Computed ionisation energy, electron affinity and band gap for films that contain boron

For 11 films that contain boron I calculated ionisation energy, electron affinity and band gap with HSE06@PBE. The runs were done in GPAW, and the results are in the table. Before these calculations, all crystal structures were relaxed with PBEsol.

```
crystal	crystal structure	film	ionisation energy (eV)	electron affinity (eV)	band gap (eV)
Al2In2BAs5(010)	Cm	4.0 Å	5.8	3.58	2.212
GaBN2(11-20)	R3m	5.8 Å	6.2	2.89	3.283
B2PN(11-20)	P3m1	8.6 Å	5.0	3.38	1.640
BC2N(110)	P222_1	5.1 Å	6.3	3.83	2.479
Al2B3P5(010)	Cm	5.1 Å	5.5	4.73	0.739
BAs(110)	zinc blende	10.1 Å	5.5	4.35	1.147
BN(10-10)	wurtzite	4.4 Å	6.5	1.02	5.527
BP(10-10)	wurtzite	13.8 Å	5.3	4.10	1.209
AlB3PN3(010)	Cm	7.0 Å	5.8	3.70	2.125
AlB3N4(11-20)	P3m1	5.4 Å	6.4	2.63	3.746
B2SbAs(11-20)	R3m	8.9 Å	5.1	4.19	0.950
```

The ionisation energy of BN(10-10) is the highest in the set (6.5 eV), and that of B2PN(11-20) is the lowest (5.0 eV). Crystals with a higher ionisation energy tend to have a larger band gap as well, though not without exceptions. The tendency breaks for Al2B3P5(010) and B2PN(11-20). Although the ionisation energy of Al2B3P5(010) (5.5 eV) is higher than that of B2PN(11-20) (5.0 eV), the band gap of Al2B3P5(010) (0.739 eV) is smaller than that of B2PN(11-20) (1.640 eV).